### Computed change in volume per atom and distance to the site's neighbours for point defects in crystals that contain hafnium

The table brings together 10 point defects in crystals that contain hafnium and their change in volume per atom and distance to the site's neighbours, every figure the result of a calculation with PBEsol, run in VASP.

```json
[
  {"crystal": "Ba2ZrHfO6", "crystal structure": "P4/mmm", "defect": "25% K", "change in volume (%)": -0.26, "mean distance to neighbours (Å)": 2.9863},
  {"crystal": "HfC", "crystal structure": "I4/mmm", "defect": "25% Sc, +0.5% biaxial strain in the (001) plane", "change in volume (%)": 0.06, "mean distance to neighbours (Å)": 2.3182},
  {"crystal": "ZrHfO4", "crystal structure": "P-4m2", "defect": "Ta-doped, cell of 24 atoms", "change in volume (%)": -0.43, "mean distance to neighbours (Å)": 1.9775},
  {"crystal": "Zr3HfC4", "crystal structure": "P4/mmm", "defect": "Sc-doped, cell of 32 atoms", "change in volume (%)": -0.20, "mean distance to neighbours (Å)": 2.3339},
  {"crystal": "Hf3TiC2N2", "crystal structure": "R3m", "defect": "16.7% Zr", "change in volume (%)": 0.52, "mean distance to neighbours (Å)": 2.2822},
  {"crystal": "Hf4CN", "crystal structure": "Cmmm", "defect": "W-doped, cell of 24 atoms", "change in volume (%)": -1.72, "mean distance to neighbours (Å)": 2.1488},
  {"crystal": "HfTi3N2", "crystal structure": "Amm2", "defect": "16.7% Sn", "change in volume (%)": 3.99, "mean distance to neighbours (Å)": 2.4112},
  {"crystal": "HfTi3O8", "crystal structure": "Cm", "defect": "16.7% Sb", "change in volume (%)": 2.74, "mean distance to neighbours (Å)": 1.9960},
  {"crystal": "HfTi7N8", "crystal structure": "C2/m", "defect": "12.5% O", "change in volume (%)": 0.33, "mean distance to neighbours (Å)": 2.2116},
  {"crystal": "Hf4CN3", "crystal structure": "I4/mmm", "defect": "16.7% B", "change in volume (%)": 2.38, "mean distance to neighbours (Å)": 2.2895}
]
```

Knowing the distance to the site's neighbours of a crystal in this table tells one little about its change in volume per atom. No crystal in the table has a distance to the site's neighbours above that of Ba2ZrHfO6 with 25% K, which comes to 2.9863 Å, and none falls below that of Ta-doped ZrHfO4, at 1.9775 Å. A similar distance to the site's neighbours need not mean a similar change in volume per atom. HfC with 25% Sc and Hf4CN3 with 16.7% B are all but level on distance to the site's neighbours, at 2.3182 Å and 2.2895 Å, but their change in volume per atom comes to 0.06 % and 2.38 % respectively.